# Calculated formation energy and mean nearest-neighbour distance of crystals of space group P6_3/mmc

Listed below are the formation energy and mean nearest-neighbour distance of 8 crystals of space group P6_3/mmc, each of them calculated at the PBE level with SIESTA.

```
crystal  formation energy (eV/atom)  mean nearest-neighbour distance (Å)
Mg3Al                          0.00                                3.061
Mn3Ir                         -0.15                                2.461
LiMgSn                        -0.24                                2.967
V4AlC3                        -0.59                                2.126
Ta4AlC3                       -0.65                                2.283
Nb4AlC3                       -0.66                                2.289
Zr2SnC                        -0.86                                2.520
BaTiS3                        -1.90                                2.627
```

No clear relation between the formation energy and the mean nearest-neighbour distance emerges from these results. The series V4AlC3 2.126 Å, Nb4AlC3 2.289 Å, Ta4AlC3 2.283 Å replaces one element by its heavier counterparts in the same group, but the mean nearest-neighbour distance does not change monotonically along it.